# Computed minimum direct gaps for crystals that contain sulfur

Calculated values of the minimum direct gaps are reported for 12 crystals that contain sulfur. Quantum ESPRESSO 7.5 was used throughout, with rSCAN as the method. The atomic positions and cell parameters had been optimized with r2SCAN before these calculations were performed. The mean atomic mass was obtained from the formula and not from the calculations.

```json
[
  {"crystal": "ZnCS3", "structure": "R-3c", "mean atomic mass (u)": 35, "minimum direct gap (eV)": 1.3},
  {"crystal": "KS", "structure": "P-62m", "mean atomic mass (u)": 36, "minimum direct gap (eV)": 2.1},
  {"crystal": "Na2TaNbS6", "structure": "R3", "mean atomic mass (u)": 51, "minimum direct gap (eV)": 1.3},
  {"crystal": "ZrS2", "structure": "fluorite", "mean atomic mass (u)": 52, "minimum direct gap (eV)": 0.2},
  {"crystal": "ZrS2", "structure": "P4_2/nmc", "mean atomic mass (u)": 52, "minimum direct gap (eV)": 1.3},
  {"crystal": "Y2S3", "structure": "P-3m1", "mean atomic mass (u)": 55, "minimum direct gap (eV)": 2.5},
  {"crystal": "Rb2S", "structure": "antifluorite", "mean atomic mass (u)": 68, "minimum direct gap (eV)": 2.6},
  {"crystal": "La2SO2", "structure": "P-3m1", "mean atomic mass (u)": 68, "minimum direct gap (eV)": 3.8},
  {"crystal": "ZnAu2SiS4", "structure": "I-42m", "mean atomic mass (u)": 77, "minimum direct gap (eV)": 0.6},
  {"crystal": "ZnHgS2", "structure": "P6_3mc", "mean atomic mass (u)": 83, "minimum direct gap (eV)": 0.6},
  {"crystal": "BaS", "structure": "rock salt", "mean atomic mass (u)": 85, "minimum direct gap (eV)": 2.7},
  {"crystal": "KAu3S2", "structure": "C2/m", "mean atomic mass (u)": 116, "minimum direct gap (eV)": 1.4}
]
```

No consistent trend linking the mean atomic mass to the minimum direct gap can be identified from the values listed.